This table gives elastic constant C11 and Grüneisen parameter for 12 crystals that contain calcium. Calculations done in Quantum ESPRESSO 7.5 at the PBEsol level.

\begin{tabular}{lrrr}
\hline
crystal & structure & C11 (GPa) & Grüneisen parameter at 300 K \\
\hline
CaCrO4 & I4\_1/amd & 143 & 0.85 \\
CaSi2 & CdI2 type & 141 & 1.15 \\
Ca3SbN & Pm-3m & 135 & 1.39 \\
CaS & rock salt & 139 & 1.46 \\
CaSe & rock salt & 120 & 1.47 \\
CaTe & rock salt & 95 & 1.48 \\
NaCaP & P-62m & 85 & 1.48 \\
Ca2NCl & R-3m & 135 & 1.52 \\
CaHg & CsCl type & 64 & 1.72 \\
CaPd & CsCl type & 80 & 1.77 \\
CaPb3 & Cu3Au type & 62 & 1.90 \\
CaTl3 & Cu3Au type & 54 & 2.14 \\
\hline
\end{tabular}

Largest value of Grüneisen parameter is for CaTl3 (2.14). Smallest is for CaCrO4 (0.85). Crystals with a higher elastic constant C11 mostly have a smaller Grüneisen parameter. Not without exceptions. Not all pairs follow. For Ca2NCl, elastic constant C11 is 135 GPa and Grüneisen parameter is 1.52. For CaSe, elastic constant C11 is 120 GPa and Grüneisen parameter is 1.47. So the higher elastic constant C11 comes with the larger Grüneisen parameter here. Down the group, Grüneisen parameter goes up every step: CaS 1.46, CaSe 1.47, CaTe 1.48.